This table holds calculated density of states near the Fermi level, density and volume per atom for 14 crystals of space group P6/mmm. The method is PBEsol, and the program is SIESTA 5.4.2. Mean atomic mass is given for reference. It is determined by the formula, not computed.

```
crystal   DOS within 0.2 eV of the Fermi level (states/eV per atom)  density (g/cm³)  mean atomic mass (u)  volume per atom (Å³)
LaCu5                                                         0.628            8.430                    76                  15.0
InH2Cl                                                        0.142            4.192                    38                  15.1
LiCu5                                                         0.288            6.809                    54                  13.2
NiSn                                                          0.653            8.622                    89                  17.1
InNi                                                          0.523            8.470                    87                  17.0
Ta4Al3                                                        0.805           11.644                   115                  16.4
ScP2                                                          0.477            3.642                    36                  16.2
TlBi2                                                         0.470           11.050                   207                  31.2
CdCu5                                                         0.327            8.874                    72                  13.4
NbB2                                                          0.332            6.932                    38                   9.1
CaPd5                                                         0.881            9.092                    95                  17.4
CaPt5                                                         0.580           15.772                   169                  17.8
LaPd2Ge3                                                      0.397            8.399                    95                  18.8
SrPd5                                                         0.909            9.519                   103                  18.0
```

Crystals with a larger volume per atom mostly have a higher mean atomic mass too. LiCu5 and ScP2 are one counterexample. The volume per atom of ScP2 (16.2 Å³) is larger than that of LiCu5 (13.2 Å³), but the mean atomic mass of ScP2 (36 u) is lower than that of LiCu5 (54 u).